The table lists surface energy relative to the bulk and H2, ionisation energy and band gap for 10 films that contain germanium. I calculated every value with PBEsol, running SIESTA 5.4.2.

```
crystal          crystal structure             film  surface energy against bulk and H2 (J/m²)  ionisation energy (eV)  band gap (eV)
Ge3Sn(11-20)                   R3m  6.3 Å, H-capped                                        0.2                    4.56           1.14
Ge2Sn(11-20)                 P-3m1  4.2 Å, H-capped                                        0.3                    4.87           1.67
Si4Ge(001)                    C2/m  8.3 Å, H-capped                                        0.3                    4.95           1.41
Si2Ge3Sn(11-20)               P3m1  8.1 Å, H-capped                                        0.2                    4.47           1.21
SiGe2Sn(11-20)                 R3m  8.2 Å, H-capped                                        0.2                    4.45           1.10
SiGe3(11-20)                  P3m1  6.0 Å, H-capped                                        0.2                    4.96           2.03
Si3Ge(11-20)                   R3m  3.9 Å, H-capped                                        0.1                    4.99           2.09
Si3GeSn2(100)                 Imm2  6.2 Å, H-capped                                        0.2                    4.55           1.06
SiGeSn2(11-20)                P3m1  6.4 Å, H-capped                                        0.1                    4.93           1.63
Si3Ge2Sn(11-20)               P3m1  6.0 Å, H-capped                                        0.1                    4.66           1.41
```

Looking at ionisation energy, Si3Ge(11-20) comes out highest at 4.99 eV and SiGe2Sn(11-20) lowest at 4.45 eV. On the whole, the band gap rises with the ionisation energy in this table.

Compare Si4Ge(001) with Ge2Sn(11-20). The ionisation energy of Si4Ge(001) is higher (4.95 eV against 4.87 eV), and still its band gap of 1.41 eV is smaller than that of Ge2Sn(11-20), which is 1.67 eV. Taking the 7 crystals that contain tin, the mean ionisation energy is 4.64 eV, against 4.97 eV for the rest.